Table of c-axis product of resistivity and mean free path and lattice parameter a for crystals of space group R3m

Here are c-axis product of resistivity and mean free path and lattice parameter a for 9 crystals of space group R3m. The calculations used PBE+D3(BJ) and were carried out in VASP.

| crystal | c-axis product of resistivity and mean free path (×10⁻¹⁶ Ω m²) | a (Å) |
|---|---|---|
| InSbTe3 | 98.8 | 4.28 |
| GaSbTe3 | 29.1 | 4.12 |
| TaTe2 | 84.8 | 3.64 |
| NbTe2 | 163.6 | 3.62 |
| NbSe2 | 60.8 | 3.42 |
| VSe2 | 121.0 | 3.30 |
| VS2 | 99.7 | 3.14 |
| TaO2 | 345.9 | 2.97 |
| NbO2 | 397.5 | 2.96 |

The c-axis product of resistivity and mean free path ranges from 29.1 ×10⁻¹⁶ Ω m² for GaSbTe3 to 397.5 ×10⁻¹⁶ Ω m² for NbO2. Crystals with a larger lattice parameter a mostly have a smaller c-axis product of resistivity and mean free path. InSbTe3 and NbSe2 are one exception to this. The lattice parameter a of InSbTe3 is larger (4.28 Å against 3.42 Å). Its c-axis product of resistivity and mean free path is larger (98.8 ×10⁻¹⁶ Ω m² against 60.8 ×10⁻¹⁶ Ω m²). NbTe2 and VS2 likewise break the pattern. The lattice parameter a is larger for NbTe2 (3.62 Å) than for VS2 (3.14 Å). The c-axis product of resistivity and mean free path of NbTe2 (163.6 ×10⁻¹⁶ Ω m²) is still larger than that of VS2 (99.7 ×10⁻¹⁶ Ω m²). The mean c-axis product of resistivity and mean free path is 94.1 ×10⁻¹⁶ Ω m² for the 4 crystals that contain tellurium. For the remaining crystals it is 205.0 ×10⁻¹⁶ Ω m².